Table of density and mean nearest-neighbour distance for crystals that contain tin

The table lists the density and mean nearest-neighbour distance of 12 crystals that contain tin, calculated with PET-OMAD-S in UPET 0.3.1. The mean atomic mass is not a result of the calculations but follows from the formula.

\begin{tabular}{lrrrr}
\hline
crystal & structure & density (g/cm³) & mean nearest-neighbour distance (Å) & mean atomic mass (u) \\
\hline
Si11Sn & Pmm2 & 2.816 & 2.3678 & 35.64 \\
Sc2ZnSnN4 & Pm & 4.975 & 2.0492 & 41.25 \\
Mg2Sn & antifluorite & 3.634 & 2.9175 & 55.77 \\
ScSnSbS4 & I-4m2 & 4.292 & 2.6201 & 59.10 \\
ZrHfSn2S8 & C2/m & 4.635 & 2.5436 & 63.63 \\
Ti2SnPb3O9 & P4mm & 8.396 & 2.0450 & 65.34 \\
CdSnAs2 & R3m & 5.605 & 2.6017 & 95.24 \\
Hf3GeSnC3 & R3m & 8.956 & 2.1966 & 95.36 \\
GeSn & P-6m2 & 5.569 & 2.5594 & 95.67 \\
CsRbSnIBr5 & Imm2 & 4.446 & 2.9183 & 95.95 \\
SrSnSb & R3 & 5.264 & 3.0252 & 109.36 \\
In4AgAu2Sn3 & Amm2 & 9.602 & 3.0271 & 131.72 \\
\hline
\end{tabular}

On the whole, the density is higher where the mean atomic mass is higher, although the tendency is not strict. An exception is seen for CsRbSnIBr5 and Ti2SnPb3O9: CsRbSnIBr5 has the higher mean atomic mass of the two (95.95 u against 65.34 u), yet its density is lower (4.446 g/cm³ against 8.396 g/cm³). Since density equals mean atomic mass over volume per atom, the larger volume per atom of CsRbSnIBr5 (35.835 Å³, compared with 12.921 Å³ for Ti2SnPb3O9) makes it the less dense crystal, even though its atoms are heavier. Although the mean atomic mass is almost equal for Hf3GeSnC3 and CsRbSnIBr5 (95.36 u against 95.95 u), the density differs clearly, at 8.956 g/cm³ and 4.446 g/cm³. The density is highest for In4AgAu2Sn3, with 9.602 g/cm³, and lowest for Si11Sn, with 2.816 g/cm³.